Density and mean nearest-neighbour distance computed for a set of crystals of space group R-3m

The table lists the density and mean nearest-neighbour distance of 13 crystals of space group R-3m, calculated with SevenNet-0 in SevenNet 0.13.0. The mean atomic mass follows from the chemical formula alone.

| crystal | mean atomic mass (u) | density (g/cm³) | mean nearest-neighbour distance (Å) |
|---|---|---|---|
| LiGaF4 | 25.4 | 4.13 | 1.981 |
| TiNbC2 | 41.2 | 6.32 | 2.203 |
| KScO2 | 29.0 | 3.43 | 2.310 |
| InP | 72.9 | 4.51 | 2.420 |
| RbYO2 | 51.6 | 4.86 | 2.489 |
| MnS | 43.5 | 4.29 | 2.563 |
| CoIr | 125.6 | 16.42 | 2.579 |
| RbLaO2 | 64.1 | 5.31 | 2.608 |
| Li2MgZnAg4 | 66.9 | 6.63 | 2.733 |
| NbRu | 97.0 | 9.90 | 2.771 |
| PdPt | 150.8 | 16.03 | 2.791 |
| KYS2 | 48.0 | 3.03 | 2.886 |
| YTlS2 | 89.4 | 5.55 | 2.893 |

- Among these crystals, the mean nearest-neighbour distance is largest for YTlS2 (2.893 Å) and smallest for LiGaF4 (1.981 Å).
- The mean atomic mass and the mean nearest-neighbour distance tend to rise together across the table.
- Compared with KYS2, CoIr goes against the tendency. Its mean atomic mass is higher (125.6 u against 48.0 u), but its mean nearest-neighbour distance is smaller (2.579 Å against 2.886 Å).